### Table of in-plane Young's modulus and mean nearest-neighbour distance for single layers

Calculations with PBEsol in GPAW 26.7.0 gave the in-plane Young's modulus and mean nearest-neighbour distance listed here for 10 single layers.

```
crystal      in-plane Young's modulus (N/m)  mean nearest-neighbour distance (Å)
VSbC2                                 133.1                                 1.99
NbAsSe4                                49.5                                 2.53
InCl3                                  18.3                                 2.53
AlN                                   111.4                                 1.80
Al3GaTeSeS2                            70.6                                 2.42
SnTe                                   52.0                                 2.88
NbTeSe                                 71.3                                 2.65
SnC                                    99.0                                 2.05
NaLuAsCl                               47.8                                 2.77
InSbTeSe2                              55.8                                 2.80
```

Of all entries, the mean nearest-neighbour distance was largest for SnTe (2.88 Å) and smallest for AlN (1.80 Å). As a tendency, crystals with a higher in-plane Young's modulus showed a smaller mean nearest-neighbour distance.

A counterexample was InSbTeSe2 compared with InCl3. Its in-plane Young's modulus of 55.8 N/m exceeded the 18.3 N/m of InCl3, but its mean nearest-neighbour distance of 2.80 Å was larger than the 2.53 Å of InCl3. SnTe and NaLuAsCl likewise departed from the tendency. With 52.0 N/m, SnTe had a higher in-plane Young's modulus than NaLuAsCl, which had 47.8 N/m, but the mean nearest-neighbour distance of SnTe (2.88 Å) was larger than that of NaLuAsCl (2.77 Å).